The table below lists density of states near the Fermi level and net spin moment per atom for 6 films with (010) faces, all calculated with PBEsol in Quantum ESPRESSO.

\begin{tabular}{lrrrr}
\hline
crystal & crystal structure & film & DOS within 0.2 eV of the Fermi level (states/eV per atom) & net moment per atom (μB) \\
\hline
Fe3Ni2(010) & Fmmm & 3.8 Å & 1.1 & 1.981 \\
MnMo(010) & Cmmm & 12.7 Å & 1.1 & 0.690 \\
CrCo2Pd3O6(010) & C2/m & 12.8 Å & 0.5 & 0.340 \\
HfVO4(010) & – & 13 Å, O at the surface & 0.5 & 0.167 \\
FeCoNi(010) & Imm2 & 5.3 Å & 1.2 & 1.775 \\
V3Mo3S2O10(010) & – & 10 Å, S at the surface & 0.7 & 0.207 \\
\hline
\end{tabular}

Density of states near the Fermi level and net spin moment per atom tend to go up together here: where the density of states near the Fermi level is higher, the net spin moment per atom is mostly larger as well. Not every pair follows it. For FeCoNi(010) the density of states near the Fermi level is 1.2 states/eV per atom and for Fe3Ni2(010) it is 1.1 states/eV per atom, but the net spin moment per atom of FeCoNi(010) (1.775 μB) is smaller than that of Fe3Ni2(010) (1.981 μB). Splitting the table: the 3 crystals that contain oxygen average 0.6 states/eV per atom in density of states near the Fermi level, the rest 1.1 states/eV per atom.